Computed maximum atomic spin moment and gap between filled and empty levels: point defects in crystals that contain beryllium

Listed below are 6 point defects in crystals that contain beryllium together with their maximum atomic spin moment and gap between filled and empty levels. All values were calculated with r2SCAN using VASP. The crystal structures had been relaxed with PBEsol before these calculations.

```
crystal,crystal structure,defect,max. spin moment of an atom (μB),gap between filled and empty levels (eV)
NaBeSb,P6_3/mmc,"Ga-doped, −1.6% biaxial strain in the (0001) plane, cell of 24 atoms",0.142,0.00
Be3CdSe3S,R3m,"Sb-doped, cell of 32 atoms",0.253,0.42
BeSe,zinc blende,"H interstitial, cell of 55 atoms",0.254,0.53
KBe2BO3F2,R32,"Si-doped, cell of 36 atoms",0.268,2.53
CsBe2BO3F2,R32,"Cs interstitial, cell of 37 atoms",0.276,1.98
ZnBe3O4,I-42m,"Zn vacancy, +0.5% biaxial strain in the (001) plane, cell of 39 atoms",0.326,0.00
```

The 3 crystals that contain oxygen have a mean gap between filled and empty levels of 1.50 eV, the others one of 0.32 eV. When the gap between filled and empty levels and the maximum atomic spin moment are compared across the table, no consistent relation is found.